## Calculated minimum direct gap, volume per atom and refractive index of crystals of three elements

This entry collects 10 crystals of three elements. For each one, the minimum direct gap, volume per atom and refractive index were calculated with SOGGA, and the runs were done in VASP.

| crystal | structure | minimum direct gap (eV) | volume per atom (Å³) | long-wavelength refractive index |
|---|---|---|---|---|
| LiNbO2 | P6_3/mmc | 1.7 | 9.33 | 2.92 |
| LaScO3 | P-6m2 | 1.9 | 18.19 | 2.01 |
| LaLuO3 | P-6m2 | 2.0 | 19.53 | 1.94 |
| BaTiO3 | P4mm | 2.1 | 12.55 | 2.53 |
| TaAgO3 | cubic perovskite | 2.1 | 12.31 | 2.60 |
| RbTaO3 | cubic perovskite | 2.5 | 13.00 | 2.42 |
| LiTaO3 | cubic perovskite | 3.1 | 12.11 | 2.31 |
| BaTiO3 | R-3 | 3.6 | 13.93 | 2.24 |
| MgTiO3 | R-3 | 3.6 | 10.16 | 2.18 |
| SrTiO3 | R-3 | 3.7 | 12.97 | 2.17 |

The highest refractive index in the table belongs to LiNbO2, at 2.92. At the other end, LaLuO3 has the lowest refractive index, at 1.94. By and large, the refractive index and the volume per atom move in opposite directions here: where the refractive index is higher, the volume per atom is usually smaller. A case that breaks the pattern is BaTiO3 (P4mm). Its refractive index of 2.53 is higher than the 2.18 of MgTiO3, and yet its volume per atom, at 12.55 Å³, is larger than the 10.16 Å³ of MgTiO3. There is also an exception in BaTiO3 (R-3) relative to SrTiO3. Its refractive index of 2.24 is higher than the 2.17 of SrTiO3, but its volume per atom of 13.93 Å³ is larger than SrTiO3's 12.97 Å³.